**Volume per atom and formation energy for a set of crystals that contain aluminium**

Here are the volume per atom and formation energy for 11 crystals that contain aluminium. All values were calculated with SevenNet-l3i5, using SevenNet 0.13.0.

```
crystal	volume per atom (Å³)	formation energy (eV/atom)
Al4CuIr (P4/mmm)	17.023	-0.4767
ZrAlCd2 (Heusler)	20.526	-0.0130
Mg10AlAs (Amm2)	21.764	-0.0179
ScAl2 (cubic Laves)	18.176	-0.5125
Al5Co2Cu3 (P4/mmm)	12.797	-0.3918
AlWN2 (P3m1)	11.383	-0.5848
LuAlSi2O7 (C2/c)	11.459	-2.9864
Ti3NbAl2C2 (P-6m2)	14.191	-0.7283
NbCr2Al2MoC2 (P3m1)	12.806	-0.2665
GdAl3Cu (I4mm)	18.475	-0.4805
YAlO3 (R-3c)	10.414	-3.2848
```

The formation energy ranges from -3.2848 eV/atom for YAlO3 to -0.0130 eV/atom for ZrAlCd2. There is a general tendency for the formation energy and the volume per atom to rise together, though not in every case. This does not hold for Al5Co2Cu3 and ScAl2. Although Al5Co2Cu3 has a higher formation energy, -0.3918 eV/atom against -0.5125 eV/atom, its volume per atom of 12.797 Å³ is smaller than the 18.176 Å³ of ScAl2. The same happens with NbCr2Al2MoC2 and GdAl3Cu. Although NbCr2Al2MoC2 has a higher formation energy than GdAl3Cu (-0.2665 eV/atom versus -0.4805 eV/atom), it has a volume per atom of 12.806 Å³, which is smaller than the 18.475 Å³ found for GdAl3Cu.